Using UPET with PET-OMAD-S, we obtained the density, volume per atom and formation energy of 12 crystals that contain carbon, listed below. Unlike the other columns, the mean atomic mass follows from the composition.

\begin{tabular}{lrrrrr}
\hline
crystal & structure & density (g/cm³) & volume per atom (Å³) & mean atomic mass (u) & formation energy (eV/atom) \\
\hline
TaSi3SnC3 & P3m1 & 6.36 & 13.7 & 52.5 & 0.35 \\
ZrTaCN & R3m & 10.84 & 11.4 & 74.5 & -1.27 \\
Si6SnC7 & R3m & 3.97 & 11.1 & 26.5 & -0.04 \\
ZrSi6Ge2C5 & R3m & 4.02 & 13.7 & 33.2 & 0.11 \\
GeSiC2 & C2/m & 4.37 & 11.8 & 31.2 & 0.43 \\
ZrVC2 & R-3m & 6.51 & 10.6 & 41.5 & -0.67 \\
Zr2CN & Fd-3m & 7.07 & 12.2 & 52.1 & -1.52 \\
Hf2PC & R-3m & 11.29 & 14.7 & 100.0 & -1.16 \\
Zr2CN & P3m1 & 7.06 & 12.3 & 52.1 & -1.50 \\
NbVC2 & P-6 & 6.36 & 11.0 & 42.0 & -0.05 \\
Ta3Al4C6 & R-3m & 8.30 & 11.1 & 55.6 & -0.33 \\
CsKPtC2 & P2/m & 5.00 & 26.0 & 78.2 & -0.02 \\
\hline
\end{tabular}

In this set, the formation energy spans -1.52 eV/atom (Zr2CN (Fd-3m)) to 0.43 eV/atom (GeSiC2). The formation energy and the density broadly move in opposite directions: where the formation energy is higher, the density is mostly lower. Compare TaSi3SnC3 and Si6SnC7: the formation energy is higher for TaSi3SnC3 (0.35 eV/atom against -0.04 eV/atom), while the density of TaSi3SnC3 is higher (6.36 g/cm³ against 3.97 g/cm³).